Below are defect formation energy and density of states near the Fermi level for 8 point defects in crystals that contain tellurium. These are calculated values, obtained with rev-vdW-DF2 in VASP 6.6.1.

| crystal | crystal structure | defect | defect formation energy (eV) | DOS within 0.4 eV of the Fermi level (states/eV per atom) |
|---|---|---|---|---|
| ZrMoTe2Se2 | Pm | Mo vacancy, cell of 23 atoms | 3.250 | 0.6 |
| NbWTe2Se2 | P3m1 | Se-on-Te antisite (next to 3 W), cell of 24 atoms | -0.674 | 0.5 |
| TiTe2 | CdI2 type | Ti vacancy, cell of 26 atoms | 1.218 | 0.5 |
| NiPtTe2 | R3m | Pt vacancy, +1.5% biaxial strain in the (0001) plane, cell of 27 atoms | 1.290 | 0.5 |
| NbWTe4 | P-6m2 | H interstitial, cell of 25 atoms | -0.891 | 0.3 |
| PtMoTe4 | P-6m2 | Te vacancy (next to 3 Mo), cell of 23 atoms | 3.207 | 0.6 |
| PtTeSe | P3m1 | Pt-on-Te antisite, cell of 27 atoms | 0.908 | 0.3 |
| NbMoTe2Se2 | P-6m2 | Mo vacancy, cell of 23 atoms | 2.791 | 0.7 |

Where the density of states near the Fermi level is higher, the defect formation energy is mostly higher too. The tendency does not hold for the Mo vacancy in NbMoTe2Se2 and the Mo vacancy in ZrMoTe2Se2. Here the Mo vacancy in NbMoTe2Se2 has the higher density of states near the Fermi level, 0.7 states/eV per atom against 0.6 states/eV per atom, but a lower defect formation energy, 2.791 eV against 3.250 eV. The 3 crystals that contain molybdenum have a mean defect formation energy of 3.083 eV. The others have a mean of 0.370 eV. All defects are neutral, and their energies refer to atoms exchanged with the pure elements.